## Formation energy and band gap of crystals that contain lanthanum

Below are the formation energy and band gap of 7 crystals that contain lanthanum. All values were calculated with vdW-DF-cx using SIESTA.

```
crystal,structure,formation energy (eV/atom),band gap (eV)
NaLaPb2O6,Amm2,-1.73,0.0
LaMg3,Fm-3m,-0.12,0.0
La2ScNb,Pmm2,0.40,0.0
LaAl2BiO6,P4_2/mcm,-3.03,2.8
La3YI4O4,I4mm,-3.10,3.3
LaLuO3,I4/mcm,-3.70,2.3
LaAgW2O8,C2/m,-2.43,2.7
```

As a rough rule here, the larger the band gap, the lower the formation energy. LaAl2BiO6 and LaLuO3 go against this. The band gap of LaAl2BiO6 is larger (2.8 eV versus 2.3 eV), but its formation energy, -3.03 eV/atom, is higher than the -3.70 eV/atom of LaLuO3.